### Calculated ionisation energy and mean nearest-neighbour distance of films with (100) faces

This page gives calculated ionisation energy and mean nearest-neighbour distance for 19 films with (100) faces. The calculations were done in GPAW 26.7.0 at the PBEsol level.

| crystal | crystal structure | film | ionisation energy (eV) | mean nearest-neighbour distance (Å) |
|---|---|---|---|---|
| Rb4PCl(100) | Pmn2_1 | 8.0 Å | 1.934 | 3.2034 |
| NaAlSi(100) | – | 8 Å, Al at the surface | 3.319 | 2.6890 |
| Cs2LiVS4(100) | Fddd | 7.3 Å | 3.869 | 2.4658 |
| ZrS2(100) | Pca2_1 | 9.6 Å | 4.201 | 2.4493 |
| Pb5TeSe4(100) | C2/m | 12.6 Å | 4.613 | 2.8903 |
| KLiZnS2(100) | I-4m2 | 3.9 Å | 4.755 | 2.4144 |
| Rb2CuBr2Cl2(100) | Cmce | 8.1 Å | 4.777 | 2.6353 |
| Si3Ge2C(100) | Imm2 | 9.0 Å | 4.875 | 2.0459 |
| Sc2GeTe4(100) | I-4m2 | 5.9 Å | 4.938 | 2.7563 |
| GaIn2As3(100) | Imm2 | 8.4 Å | 4.941 | 2.5140 |
| AlGa2SbAs2(100) | Pmn2_1 | 4.1 Å | 5.229 | 2.4475 |
| Zn2HgSeS2(100) | Imm2 | 5.9 Å | 5.725 | 2.3345 |
| HfO2(100) | – | 7 Å, O at the surface | 5.773 | 2.0156 |
| Sr2ZrTiO6(100) | I4/m | 11.2 Å | 6.178 | 2.0431 |
| LiCuS2(100) | Pnnm | 5.8 Å | 6.339 | 2.2678 |
| MgGeO3(100) | C2/m | 10.7 Å | 6.628 | 1.8718 |
| Al2O3(100) | C2/m | 11.5 Å | 6.972 | 1.7978 |
| ZnCl2(100) | Pna2_1 | 12.8 Å | 7.119 | 2.2105 |
| SnSiO4(100) | I-4 | 10.5 Å | 7.991 | 1.7013 |

On the whole, the ionisation energy and the mean nearest-neighbour distance move in opposite directions: a higher ionisation energy tends to come with a smaller mean nearest-neighbour distance. The trend breaks for Sc2GeTe4(100) and ZrS2(100). Sc2GeTe4(100) has an ionisation energy of 4.938 eV and ZrS2(100) one of 4.201 eV, yet the mean nearest-neighbour distance is 2.7563 Å for Sc2GeTe4(100) and 2.4493 Å for ZrS2(100), so larger for Sc2GeTe4(100).

With an ionisation energy of 4.875 eV for Si3Ge2C(100) and 4.938 eV for Sc2GeTe4(100), the two are almost equal there, yet the mean nearest-neighbour distance is 2.0459 Å against 2.7563 Å. The largest mean nearest-neighbour distance in the table belongs to Rb4PCl(100) (3.2034 Å), the smallest mean nearest-neighbour distance to SnSiO4(100) (1.7013 Å).